**Calculated effective electron mass and density of crystals that contain gallium**

The following 13 crystals that contain gallium were calculated with r2SCAN in VASP 6.6.1, and the table gives their effective electron mass and density.

| crystal | electron mass (mₑ) | density (g/cm³) |
|---|---|---|
| Sc3Al3GaBN8 (Pm) | 0.320 | 3.7 |
| GaInHgSe4 (I-4) | 0.127 | 6.0 |
| Ga4SbAsP2 (P-42m) | 0.087 | 4.9 |
| GaInCdS4 (P222) | 0.217 | 4.1 |
| ScGaCu2O4 (Imm2) | 0.601 | 5.3 |
| Ga2In4As3P3 (Cm) | 0.053 | 5.1 |
| GaAlN2 (Cm) | 0.256 | 4.7 |
| YGaN2 (R-3m) | 0.429 | 6.5 |
| Ga2CdS4 (I-4) | 0.236 | 4.0 |
| Ga4I7 (R-3m) | 0.424 | 4.3 |
| GaAlSb2 (Pmc2_1) | 0.151 | 4.8 |
| LaGaO3 (cubic perovskite) | 0.598 | 7.3 |
| Al3Ga3In2N8 (Pm) | 0.211 | 5.5 |

The density ranges from 3.7 g/cm³ for Sc3Al3GaBN8 to 7.3 g/cm³ for LaGaO3. In these data the density is not a useful indicator of the effective electron mass.